Calculated volume per atom and density of states near the Fermi level of crystals of three elements

Calculated with r2SCAN in VASP, the volume per atom and density of states near the Fermi level of 10 crystals of three elements are collected in the table below.

```
crystal       structure  volume per atom (Å³)  DOS within 0.2 eV of the Fermi level (states/eV per atom)
Cr2Al2C3           C2/m                 10.39                                                       0.49
Cr2GeC         P6_3/mmc                 11.03                                                       0.91
Co4SiGe3             Pm                 12.44                                                       0.70
ZnNiRu2          P4/mmm                 12.83                                                       1.23
Pt6Si2Pb            P-6                 16.01                                                       0.19
Cu3Au3Sn2         P-6m2                 17.02                                                       0.25
GaAgSi     half-Heusler                 18.39                                                       0.25
CsCu4Se3         P4/mmm                 21.14                                                       0.45
SrMgSi           P4/nmm                 25.80                                                       0.06
GeSn6C               Cm                 28.29                                                       0.18
```

The density of states near the Fermi level and the volume per atom tend to move in opposite directions: crystals with a higher density of states near the Fermi level mostly show a smaller volume per atom. An exception is ZnNiRu2 against Cr2Al2C3: ZnNiRu2 has the higher density of states near the Fermi level of the two (1.23 states/eV per atom against 0.49 states/eV per atom), yet its volume per atom of 12.83 Å³ is larger than that of Cr2Al2C3 (10.39 Å³). The density of states near the Fermi level ranges from 0.06 states/eV per atom for SrMgSi to 1.23 states/eV per atom for ZnNiRu2.